Notes on films that contain gallium: ionisation energy, band gap and electron affinity

We look at 13 films that contain gallium in this table. The ionisation energy, band gap and electron affinity were calculated with PBE, using CP2K 2026.2. The crystal structures were relaxed beforehand with a different method, PBEsol.

```json
[
  {"crystal": "Al3Ga2Sb5(100)", "crystal structure": "C2", "film": "19.4 Å", "ionisation energy (eV)": 4.6, "band gap (eV)": 0.6, "electron affinity (eV)": 4.01},
  {"crystal": "Ga5SbAs2P2(100)", "crystal structure": "Imm2", "film": "8.0 Å", "ionisation energy (eV)": 4.6, "band gap (eV)": 0.6, "electron affinity (eV)": 4.01},
  {"crystal": "AlGaIn2N4(11-20)", "crystal structure": "R3m", "film": "6.7 Å", "ionisation energy (eV)": 5.3, "band gap (eV)": 0.9, "electron affinity (eV)": 4.42},
  {"crystal": "AlGa4As5(100)", "crystal structure": "Imm2", "film": "8.1 Å", "ionisation energy (eV)": 5.0, "band gap (eV)": 1.0, "electron affinity (eV)": 3.96},
  {"crystal": "Sc2AlGaN4(110)", "crystal structure": "P4/mmm", "film": "8.7 Å", "ionisation energy (eV)": 3.7, "band gap (eV)": 0.5, "electron affinity (eV)": 3.25},
  {"crystal": "AlGa2N3(010)", "crystal structure": "Imm2", "film": "9.5 Å", "ionisation energy (eV)": 5.8, "band gap (eV)": 2.1, "electron affinity (eV)": 3.76},
  {"crystal": "Ga2InAs2P(100)", "crystal structure": "Imm2", "film": "6.1 Å", "ionisation energy (eV)": 4.9, "band gap (eV)": 0.3, "electron affinity (eV)": 4.60},
  {"crystal": "Al2Ga3Sb4P(100)", "crystal structure": "Imm2", "film": "4.2 Å", "ionisation energy (eV)": 4.8, "band gap (eV)": 0.6, "electron affinity (eV)": 4.19},
  {"crystal": "GaAlAs2(11-20)", "crystal structure": "R3m", "film": "8.0 Å", "ionisation energy (eV)": 5.2, "band gap (eV)": 1.1, "electron affinity (eV)": 4.13},
  {"crystal": "AlGa2As3(010)", "crystal structure": "Imm2", "film": "18.1 Å", "ionisation energy (eV)": 5.0, "band gap (eV)": 0.9, "electron affinity (eV)": 4.18},
  {"crystal": "AlGaIn3As5(010)", "crystal structure": "Cm", "film": "8.4 Å", "ionisation energy (eV)": 5.0, "band gap (eV)": 1.0, "electron affinity (eV)": 3.94},
  {"crystal": "GaIn2SbAs2(11-20)", "crystal structure": "P3m1", "film": "4.3 Å", "ionisation energy (eV)": 5.1, "band gap (eV)": 1.4, "electron affinity (eV)": 3.68},
  {"crystal": "AlGa2Bi3(100)", "crystal structure": "I-4m2", "film": "4.5 Å", "ionisation energy (eV)": 4.5, "band gap (eV)": 0.7, "electron affinity (eV)": 3.76}
]
```

Crystals with a higher ionisation energy tend to have a larger band gap as well. Take Ga2InAs2P(100) and AlGa2Bi3(100). The ionisation energy of Ga2InAs2P(100) is higher, 4.9 eV against 4.5 eV. But its band gap is smaller, 0.3 eV against 0.7 eV. Of all crystals here, AlGa2N3(010) has the highest ionisation energy: 5.8 eV. Sc2AlGaN4(110) has the lowest ionisation energy: 3.7 eV.